Crystals of space group I4/mmm: calculated minimum direct gap and density

Here are the minimum direct gap and density I got for 9 crystals of space group I4/mmm. All values were calculated in Quantum ESPRESSO 7.5 with PBEsol.

| crystal | minimum direct gap (eV) | density (g/cm³) |
|---|---|---|
| Ta2O5 | 1.63 | 5.6 |
| K2Na2I2O | 1.42 | 3.1 |
| K2ZnCl2F2 | 4.68 | 2.7 |
| Sc2GaInN4 | 0.79 | 6.2 |
| BaMg2Sb2 | 0.47 | 4.8 |
| Ba2CdN2 | 0.36 | 5.9 |
| BaC2 | 2.12 | 4.0 |
| Ba2Zn3As2O2 | 0.32 | 6.4 |
| GaO | 1.53 | 5.2 |

The minimum direct gap ranged from 0.32 eV for Ba2Zn3As2O2 up to 4.68 eV for K2ZnCl2F2. Crystals with a larger minimum direct gap mostly had a lower density. Ta2O5 and K2Na2I2O did not fit this. The minimum direct gap of Ta2O5 was larger (1.63 eV against 1.42 eV), but its density was higher, 5.6 g/cm³ against 3.1 g/cm³. I split the table into the 4 crystals that contain barium and the remainder. The mean minimum direct gap was 0.82 eV for the first group and 2.01 eV for the second.